For 12 crystals that contain lanthanum I have put together the volume per atom, formation energy and density below. None of these numbers are measured. They come from PET-MAD-S 1.6 calculations run in UPET 0.3.1.

```
crystal              volume per atom (Å³)  formation energy (eV/atom)  density (g/cm³)
La2MgInAg4 (P4/mmm)                 23.47                       −0.33            7.504
La3CdHg2 (P-3m1)                    29.82                       −0.50            8.635
LaIn (CsCl type)                    30.52                       −0.60            6.903
Ca3LaSn2 (P-3m1)                    30.57                       −0.72            4.496
La2Be3P4 (P-6m2)                    22.31                       −0.81            3.545
La2Pd3IrSn4 (P4mm)                  22.52                       −0.83            9.321
LaGaPd2Sb (Pma2)                    21.27                       −0.95            8.483
La2AlAs3 (P-6m2)                    26.15                       −1.01            5.605
La5Sb3 (P6_3/mcm)                   33.19                       −1.13            6.627
LaTe (CsCl type)                    30.75                       −1.58            7.195
CaLa2Se4 (I-42d)                    26.57                       −2.33            5.657
LaLuF6 (P2/m)                       15.71                       −4.36            5.652
```

La5Sb3 has the largest volume per atom in the table, at 33.19 Å³. The smallest volume per atom belongs to LaLuF6, at 15.71 Å³. In this table the formation energy and the volume per atom show no clear relation to each other.